Listed below are the longitudinal speed of sound and volume per atom of 16 crystals of space group C2/m. All values were obtained from SevenNet-0 calculations in SevenNet.

| crystal | longitudinal speed of sound (km/s) | volume per atom (Å³) |
|---|---|---|
| Ba2SrCaAg4Bi4 | 2.6 | 31.62 |
| Cd2Pb3Te2Se3 | 2.9 | 29.64 |
| Cs2CuAuO2 | 2.2 | 29.18 |
| CdPb5Se6 | 3.0 | 28.95 |
| GaInSb2 | 2.9 | 26.27 |
| Pb2OF5 | 3.0 | 17.00 |
| Co2NiRuSi8 | 5.7 | 13.56 |
| Sr2ZrRuO6 | 6.2 | 13.47 |
| LuScSi2O7 | 7.0 | 12.25 |
| TiTaNbO6 | 6.7 | 11.81 |
| Co5Ir | 5.0 | 11.46 |
| Sc6AlInN8 | 8.6 | 11.31 |
| Mg5SnO6 | 6.7 | 10.87 |
| SiGeSn2O8 | 7.7 | 10.68 |
| ZrHfTi4N6 | 7.6 | 10.40 |
| ZrSi2GeO8 | 8.9 | 9.64 |

The longitudinal speed of sound ranges from 2.2 km/s for Cs2CuAuO2 to 8.9 km/s for ZrSi2GeO8. For most pairs of crystals in the table, the one with the higher longitudinal speed of sound has the smaller volume per atom. Sr2ZrRuO6 and Co5Ir do not follow this trend. Sr2ZrRuO6 has the higher longitudinal speed of sound (6.2 km/s against 5.0 km/s), but its volume per atom is larger (13.47 Å³ against 11.46 Å³). The mean longitudinal speed of sound is 3.0 km/s over the 3 entries that contain lead and 6.0 km/s over all other entries.